Electron affinity, ionisation energy and minimum direct gap for films with (100) faces

Here is what I got for 9 films with (100) faces. The table lists their electron affinity, ionisation energy and minimum direct gap, all calculated with PBE in CP2K. For the structures I used PBEsol relaxations done in advance, with a different method from the one used here.

```
crystal         crystal structure             film  electron affinity (eV)  ionisation energy (eV)  minimum direct gap (eV)
SiO2(100)                  rutile           10.5 Å                     4.3                     9.0                     4.69
PbO2(100)                    Pbcn           10.1 Å                     7.6                     7.8                     0.24
TiO2(100)                  P2_1/c            9.4 Å                     5.3                     7.6                     2.35
LiGeBO4(100)                  I-4            9.0 Å                     3.9                     7.2                     3.41
MgSiO3(100)                  Pnma            7.4 Å                     3.2                     6.6                     3.44
Al2InAsP2(100)               Imm2            8.0 Å                     4.2                     5.5                     1.63
PbS2(100)                  I4/mcm           12.1 Å                     4.4                     4.7                     0.74
SiGe4Sn(100)                 Imm2  6.1 Å, H-capped                     3.5                     4.6                     1.17
BaSrTiO4(100)                I4mm            9.8 Å                     2.0                     3.7                     2.03
```

In general, the ionisation energy and the electron affinity go up together here. Where the ionisation energy is higher, the electron affinity tends to be larger too. I'd point to LiGeBO4(100) and PbS2(100) as one exception. The ionisation energy is 7.2 eV for LiGeBO4(100) and 4.7 eV for PbS2(100), while the electron affinity is 3.9 eV for LiGeBO4(100) and 4.4 eV for PbS2(100), so the electron affinity of LiGeBO4(100) is smaller despite its higher ionisation energy. I get the largest electron affinity for PbO2(100), 7.6 eV, and the smallest electron affinity for BaSrTiO4(100), 2.0 eV.